## Calculated density of states near the Fermi level and work function of films that contain cobalt

Calculated with r2SCAN+rVV10 in the unnamed code, the density of states near the Fermi level and work function of 10 films that contain cobalt are summarized in the following table. Each structure had been relaxed with r2SCAN before the present calculations.

| crystal | crystal structure | film | DOS within 0.2 eV of the Fermi level (states/eV per atom) | work function (eV) |
|---|---|---|---|---|
| Al5CoRu4(110) | P4/mmm | 6.3 Å | 0.72 | 4.858 |
| FeCo4Ni4(001) | I4/mmm | 5.2 Å | 0.99 | 4.723 |
| Fe2Co3Ge(10-10) | P-3m1 | 10.3 Å | 0.35 | 4.444 |
| HfCo4Ge6(001) | I-42m | 12.8 Å | 0.41 | 5.122 |
| FeCo8Ni3(10-10) | P-31m | 11.1 Å | 0.80 | 4.558 |
| CoIrSiGe(100) | P2_1 | 18.4 Å | 0.51 | 4.669 |
| ZrHfCo4Si4(010) | C2/m | 3.7 Å | 0.76 | 4.766 |
| Ta8Co(110) | I4/mmm | 20.3 Å | 0.91 | 4.962 |
| Al5Co4Ru(110) | P4/mmm | 8.1 Å | 0.70 | 4.932 |
| La2CoCuO6(11-20) | R-3 | 5.5 Å | 0.16 | 5.388 |

The density of states near the Fermi level and the work function do not appear to be related in any systematic way here. Among the crystals listed, the largest work function is found for La2CoCuO6(11-20), at 5.388 eV, while Fe2Co3Ge(10-10) has the smallest, at 4.444 eV. A mean work function of 4.575 eV is found for the 3 crystals that contain iron, and one of 4.957 eV for all others.